### Calculated change in volume per atom and distance to the site's neighbours of point defects in crystals that contain rhodium

This step of the workflow collects the change in volume per atom and distance to the site's neighbours of 11 point defects in crystals that contain rhodium, each calculated with MACE-MPA-0 using MACE 0.3.16.

```json
[
  {"crystal": "Rh", "crystal structure": "fcc", "defect": "3.7% Fe", "change in volume (%)": -0.3, "mean distance to neighbours (Å)": 2.6897},
  {"crystal": "MnInPd2Rh2", "crystal structure": "Pm", "defect": "12.5% Au", "change in volume (%)": 0.6, "mean distance to neighbours (Å)": 2.8206},
  {"crystal": "Al6Ni5Rh", "crystal structure": "P4/mmm", "defect": "8.33% Si", "change in volume (%)": -0.7, "mean distance to neighbours (Å)": 2.4566},
  {"crystal": "Co3RhSi4", "crystal structure": "R3", "defect": "As-doped, cell of 32 atoms", "change in volume (%)": 0.9, "mean distance to neighbours (Å)": 2.6450},
  {"crystal": "RhAgO2", "crystal structure": "R-3m", "defect": "14.3% Mn", "change in volume (%)": 0.0, "mean distance to neighbours (Å)": 2.0031},
  {"crystal": "Fe5CoRh4", "crystal structure": "P4/m", "defect": "6.67% Pt", "change in volume (%)": 0.9, "mean distance to neighbours (Å)": 2.6933},
  {"crystal": "NaRhO2", "crystal structure": "R-3m", "defect": "25% Ca", "change in volume (%)": 0.4, "mean distance to neighbours (Å)": 2.3786},
  {"crystal": "HfRh3", "crystal structure": "Cu3Au type", "defect": "Ti-doped, cell of 32 atoms", "change in volume (%)": -0.9, "mean distance to neighbours (Å)": 2.7444},
  {"crystal": "Ti2Rh", "crystal structure": "I4/mcm", "defect": "12.5% Ag", "change in volume (%)": 1.1, "mean distance to neighbours (Å)": 2.7357},
  {"crystal": "Rh3W", "crystal structure": "P6_3/mmc", "defect": "Co-doped, cell of 24 atoms", "change in volume (%)": -0.9, "mean distance to neighbours (Å)": 2.6942},
  {"crystal": "BaRh2As2", "crystal structure": "I4/mmm", "defect": "Al-doped, cell of 25 atoms", "change in volume (%)": -1.0, "mean distance to neighbours (Å)": 2.4611}
]
```

At 2.8206 Å, the distance to the site's neighbours of MnInPd2Rh2 with 12.5% Au is the largest in this set, while RhAgO2 with 14.3% Mn has the smallest distance to the site's neighbours, 2.0031 Å. Knowing the change in volume per atom of a crystal in this set says little about its distance to the site's neighbours.